This table lists the volume per atom and maximum zone-centre phonon frequency without LO shift of 10 crystals of space group C2. All values were calculated with PET-MAD-S 1.6 in UPET 0.3.1.

| crystal | volume per atom (Å³) | max. phonon at Γ, no LO shift (cm⁻¹) |
|---|---|---|
| In2B3N5 | 9.267 | 1205.91 |
| ScAl2In3N6 | 10.948 | 693.45 |
| TiTaSi3Ge | 14.517 | 391.45 |
| Au4N3F3 | 14.658 | 638.80 |
| Ga2AsP | 21.487 | 347.97 |
| Si5Ge7 | 21.629 | 460.44 |
| Al2AsP | 21.696 | 435.92 |
| Li2In2SeS3 | 23.627 | 370.11 |
| In2AsP | 27.039 | 309.29 |
| ZnCdBi4Se8 | 28.988 | 213.61 |

In most cases a larger volume per atom goes with a lower maximum zone-centre phonon frequency without LO shift. The tendency does not always hold. For Si5Ge7 the volume per atom is 21.629 Å³, for TiTaSi3Ge it is 14.517 Å³. The maximum zone-centre phonon frequency without LO shift of Si5Ge7 is 460.44 cm⁻¹, which is higher than the 391.45 cm⁻¹ of TiTaSi3Ge. The maximum zone-centre phonon frequency without LO shift spans a range from 213.61 cm⁻¹ for ZnCdBi4Se8 to 1205.91 cm⁻¹ for In2B3N5. Look at Al2AsP 435.92 cm⁻¹, Ga2AsP 347.97 cm⁻¹, In2AsP 309.29 cm⁻¹. One element goes down the group, and the maximum zone-centre phonon frequency without LO shift drops step by step. Among the crystals that contain nitrogen, 3 in all, the mean maximum zone-centre phonon frequency without LO shift is 846.05 cm⁻¹. Among the others it is 361.26 cm⁻¹.